Values of shear modulus, static permittivity, effective electron mass and refractive index for crystals that contain chlorine

The table below holds the shear modulus, static permittivity, effective electron mass and refractive index of 7 crystals that contain chlorine. All values were calculated with PBE+D3(BJ) in Quantum ESPRESSO.

```
crystal    structure  shear modulus (GPa)  static relative permittivity  electron mass (mₑ)  long-wavelength refractive index
InAgCl4         C2/m                  8.4                           7.2                 0.5                             1.903
Au2BrCl        I-4m2                  2.8                           6.1                 0.2                             2.385
BiSbI3Cl3         P3                  5.7                          17.0                 0.5                             2.356
SnPbCl6           R3                  5.1                           9.0                 1.4                             1.895
Mg2CdCl6       P-31m                 11.3                           6.0                 0.5                             1.762
MgCd2Cl6       P-31m                 10.4                           6.6                 0.4                             1.818
Cd2I3Cl         R-3m                  8.5                           9.7                 0.5                             2.185
```

In the table, the highest shear modulus belongs to Mg2CdCl6 (11.3 GPa) and the lowest shear modulus to Au2BrCl (2.8 GPa). The refractive index and the shear modulus tend to move in opposite directions across the table.

A counterexample is Cd2I3Cl, whose refractive index of 2.185 is higher than the 1.895 of SnPbCl6, while its shear modulus, 8.5 GPa, is higher than the 5.1 GPa found for SnPbCl6. Among the crystals, 3 contain cadmium. Their mean shear modulus is 10.1 GPa, that of the others 5.5 GPa.